# Values of density of states near the Fermi level and substitution energy in point defects in crystals that contain nitrogen

The table lists the density of states near the Fermi level and substitution energy of 14 point defects in crystals that contain nitrogen, calculated with r2SCAN in VASP.

\begin{tabular}{lrrrr}
\hline
crystal & crystal structure & defect & DOS within 0.4 eV of the Fermi level (states/eV per atom) & substitution energy (eV) \\
\hline
Ta2NbN3 & P-6 & Pb-doped, cell of 36 atoms & 0.172 & 8.09 \\
HfN & rock salt & Sb-doped, cell of 54 atoms & 0.283 & 7.82 \\
ZrHfN2 & P-1 & Pb-doped, cell of 32 atoms & 0.274 & 6.88 \\
ZrTi4N5 & C2/m & Sn-doped, cell of 30 atoms & 0.386 & 6.57 \\
Ti3CrN4 & P4/mmm & P-doped, cell of 32 atoms & 0.428 & 4.29 \\
NbMoN2 & Pmm2 & W-doped, cell of 32 atoms & 0.404 & 2.35 \\
TaNb4N5 & P-6m2 & W-doped, cell of 40 atoms & 0.074 & 1.64 \\
TaNbVN3 & R3 & Mo-doped, cell of 24 atoms & 0.118 & 1.42 \\
ZrHfCN & R3m & P-doped, cell of 28 atoms & 0.234 & 1.38 \\
Hf3CN2 & Immm & B-doped, cell of 30 atoms & 0.223 & 0.87 \\
Ga4PN3 & P3m1 & Zn-doped, cell of 32 atoms & 0.048 & 0.04 \\
HfNbCN & R3m & Ta-doped, cell of 28 atoms & 0.296 & 0.01 \\
AcN & wurtzite & La-doped, cell of 36 atoms & 0.041 & -0.42 \\
Ti5NbN6 & P-3m1 & Zr-doped, cell of 48 atoms & 0.412 & -1.32 \\
\hline
\end{tabular}

Sorting by substitution energy leaves the density of states near the Fermi level without a recognizable pattern. Splitting the table into the 3 crystals that contain titanium and the rest gives mean densities of states near the Fermi level of 0.409 states/eV per atom and 0.197 states/eV per atom. The highest density of states near the Fermi level belongs to P-doped Ti3CrN4 and the lowest density of states near the Fermi level to La-doped AcN.